### Electron affinity and surface energy of films with (001) faces

This screening covered 12 films with (001) faces. Their electron affinity and surface energy were computed with r2SCAN in the unnamed code and are collected in the table.

| crystal | crystal structure | film | electron affinity (eV) | surface energy (J/m²) |
|---|---|---|---|---|
| SiO2(001) | P4_12_12 | 15.8 Å | 3.9 | 2.21 |
| TaInO4(001) | P2/c | 10.4 Å | 3.7 | 1.53 |
| HfO2(001) | P2_1/c | 5.3 Å | 2.6 | 1.46 |
| LaYO3(001) | C2/m | 22.9 Å | 1.2 | 0.84 |
| LaAs(001) | rock salt | 12.2 Å | 3.7 | 0.63 |
| Sr2NF(001) | Fd-3m | 13.2 Å | 1.3 | 0.54 |
| ZnSb(001) | Pbca | 4.0 Å | 3.6 | 0.43 |
| WPbO4(001) | I4_1/a | 6.0 Å | 3.5 | 0.32 |
| AgIO4(001) | I4_1/a | 8.8 Å | 6.6 | 0.28 |
| NaIO4(001) | I4_1/a | 5.7 Å | 5.5 | 0.25 |
| NaSb(001) | P2_1/c | 11.0 Å | 2.4 | 0.23 |
| InCl(001) | Cmcm | 6.8 Å | 3.1 | 0.16 |

We see no consistent pattern linking surface energy to electron affinity among these crystals. LaYO3(001) and AgIO4(001) mark the lower and upper limits of the electron affinity, with 1.2 eV and 6.6 eV respectively.